Notes on point defects in crystals that contain silicon: change in volume per atom and density of states near the Fermi level

Below you find the change in volume per atom and density of states near the Fermi level for 13 point defects in crystals that contain silicon. The numbers are calculated values. We used PBE in the unnamed code.

```
crystal    crystal structure                                                               defect  change in volume (%)  DOS within 0.4 eV of the Fermi level (states/eV per atom)
LaRu3Si2              P6/mmm                                                             16.7% Ga                 0.913                                                        0.8
Ti2SiGe                 Pmmm  Al-doped, −1.2% biaxial strain in the (100) plane, cell of 32 atoms                 0.357                                                        0.7
TiSi                    Cmmm                                            W-doped, cell of 32 atoms                -0.011                                                        0.6
HfTi7Si8                  Pm                                            V-doped, cell of 32 atoms                -0.738                                                        0.4
TiCoNiSi6               P3m1                                                             16.7% Ga                 2.793                                                        0.4
CoNi3Si4                  R3                                            C-doped, cell of 32 atoms                -1.238                                                        0.4
NiSi                    Pnma                                                             6.25% Au                 2.528                                                        0.3
CoNi4Si10               Immm                                                               25% Cu                 2.508                                                        0.3
LiRh2Si2              P4/mbm                                           Ge-doped, cell of 30 atoms                 0.790                                                        0.3
WMoSi2Ge2               Amm2                                                               25% Hf                 2.134                                                        0.3
SiGe5Sn2                 R3m                                                               25% Bi                 2.865                                                        0.2
CoNi3Si8                Pmmm                                           Sn-doped, cell of 24 atoms                 3.742                                                        0.2
Si2GeC                P6_3mc                                           As-doped, cell of 32 atoms                 5.760                                                        0.2
```

The largest change in volume per atom belongs to As-doped Si2GeC (5.760 %). The smallest change in volume per atom belongs to C-doped CoNi3Si4 (-1.238 %). Crystals with a higher density of states near the Fermi level tend to have a smaller change in volume per atom. Take LaRu3Si2 with 16.7% Ga and V-doped HfTi7Si8. The density of states near the Fermi level of LaRu3Si2 with 16.7% Ga is higher, 0.8 states/eV per atom against 0.4 states/eV per atom. But its change in volume per atom is larger, 0.913 % against -0.738 %. The same happens with TiCoNiSi6 with 16.7% Ga and Ge-doped LiRh2Si2. TiCoNiSi6 with 16.7% Ga has a higher density of states near the Fermi level than Ge-doped LiRh2Si2 (0.4 states/eV per atom vs. 0.3 states/eV per atom). But the change in volume per atom of TiCoNiSi6 with 16.7% Ga is larger: 2.793 % vs. 0.790 %.